Calculations with PET-OMat-S in UPET gave the minimum optical phonon frequency, elastic constant C13 and elastic constant C33 shown here for 11 crystals of space group R-3m.

| crystal | min. optical phonon at Γ (cm⁻¹) | C13 (GPa) | C33 (GPa) |
|---|---|---|---|
| AlNi2Cu4Pt | 80.8 | 95.72 | 304 |
| Co3Pd3Sn2 | 57.9 | 99.61 | 208 |
| Ta2Nb2WB5 | 96.1 | 168.75 | 415 |
| CdPb3S4 | 36.0 | 43.41 | 83 |
| Fe2Co3Ni3 | 97.4 | 86.27 | 374 |
| ScTaC2 | 167.9 | 120.62 | 427 |
| Hf3V2CN4 | 76.2 | 149.96 | 418 |
| CuAg2O2 | 50.3 | 93.24 | 180 |
| Ti2NbAlRu4 | 151.4 | 145.75 | 339 |
| TiNbCo4 | 38.8 | 116.28 | 350 |
| In2AsP | 39.4 | 45.17 | 88 |

A higher elastic constant C33 mostly goes with a higher minimum optical phonon frequency in this set. An exception is Hf3V2CN4: its elastic constant C33 is higher than that of Ti2NbAlRu4 (418 GPa against 339 GPa), but its minimum optical phonon frequency is lower (76.2 cm⁻¹ against 151.4 cm⁻¹). A further exception is TiNbCo4: its elastic constant C33 is higher than that of Co3Pd3Sn2 (350 GPa against 208 GPa), yet its minimum optical phonon frequency is lower (38.8 cm⁻¹ against 57.9 cm⁻¹).